Here we have calculated the elastic constant C44, band gap, Young's modulus and Debye temperature for 11 crystals that contain scandium, using r2SCAN as the method and the unnamed code as the program, and collected the results in a table.

<table>
<tr><th>crystal</th><th>structure</th><th>C44 (GPa)</th><th>band gap (eV)</th><th>Young's modulus (GPa)</th><th>elastic Debye temperature (K)</th></tr>
<tr><td>ScSbO4</td><td>I-4</td><td>2.17</td><td>4.361</td><td>13.1</td><td>165.06</td></tr>
<tr><td>ScIn3</td><td>Cu3Au type</td><td>22.98</td><td>0.000</td><td>67.2</td><td>222.26</td></tr>
<tr><td>ScAuGe</td><td>half-Heusler</td><td>62.35</td><td>0.386</td><td>120.6</td><td>282.24</td></tr>
<tr><td>LiSc2Rh</td><td>Heusler</td><td>20.81</td><td>0.000</td><td>75.2</td><td>311.86</td></tr>
<tr><td>LaScFeBiO6</td><td>R3</td><td>59.31</td><td>1.859</td><td>163.2</td><td>426.36</td></tr>
<tr><td>ScAl3</td><td>Cu3Au type</td><td>80.37</td><td>0.000</td><td>183.4</td><td>642.76</td></tr>
<tr><td>ScGaO3</td><td>P6_3cm</td><td>119.23</td><td>3.928</td><td>239.4</td><td>646.38</td></tr>
<tr><td>Sc3In2N5</td><td>I4/mmm</td><td>146.65</td><td>0.827</td><td>326.3</td><td>675.82</td></tr>
<tr><td>ScAl2GaO6</td><td>R3</td><td>102.50</td><td>5.301</td><td>287.7</td><td>771.31</td></tr>
<tr><td>ScAlO3</td><td>R3c</td><td>109.18</td><td>5.265</td><td>277.7</td><td>803.92</td></tr>
<tr><td>Sc5GaN6</td><td>P-3m1</td><td>124.84</td><td>0.651</td><td>346.1</td><td>805.77</td></tr>
</table>

- Reading down the column, we find that the elastic constant C44 is highest for Sc3In2N5, at 146.65 GPa, and lowest for ScSbO4, at 2.17 GPa.
- There is a clear trend between the Young's modulus and the elastic constant C44. On the whole, the crystals with a higher Young's modulus also show a higher elastic constant C44.
- The comparison of ScAl2GaO6 with ScGaO3 goes against the trend. Although ScAl2GaO6 has the higher Young's modulus of the two, 287.7 GPa rather than 239.4 GPa, its elastic constant C44 is lower: 102.50 GPa against 119.23 GPa.
- Among the crystals listed, 3 contain gallium. Their elastic constant C44 averages 115.52 GPa, compared with 62.98 GPa for the others.